For 10 crystals that contain nitrogen, minimum direct gaps were calculated with vdW-DF2 in SIESTA 5.4.2, and the table gives the results. All calculations use structures relaxed with PBEsol. Unlike the other columns, mean atomic mass is taken from the formula, not calculated.

| crystal | minimum direct gap (eV) | mean atomic mass (u) |
|---|---|---|
| MgZnSi2N4 (Pc) | 4.399 | 25.2 |
| Si5GeN8 (Pm) | 4.354 | 23.2 |
| Si2GeN4 (Pm) | 3.848 | 26.4 |
| LiBeN (P2_1/c) | 3.208 | 10.0 |
| NaLi2AgH8N4 (C2) | 2.839 | 13.1 |
| ScAl2In3N6 (C2/m) | 2.333 | 44.0 |
| GaN (wurtzite) | 2.031 | 41.9 |
| Sn3N4 (Fd-3m) | 0.446 | 58.9 |
| Si3Pb3N8 (P-6) | 0.271 | 58.4 |
| Y2Sc4InN7 (I4mm) | 0.259 | 40.8 |

As a rule, though not in every case, the crystals with a higher mean atomic mass have a smaller minimum direct gap. The tendency fails for MgZnSi2N4 and LiBeN: mean atomic mass 25.2 u against 10.0 u, minimum direct gap 4.399 eV against 3.208 eV. The crystal with the higher mean atomic mass, MgZnSi2N4, has the larger minimum direct gap. Si2GeN4 and NaLi2AgH8N4 are also an exception: Si2GeN4 has the higher mean atomic mass (26.4 u against 13.1 u), yet its minimum direct gap is larger (3.848 eV against 2.839 eV). The largest minimum direct gap is that of MgZnSi2N4, at 4.399 eV, and the smallest is that of Y2Sc4InN7, at 0.259 eV.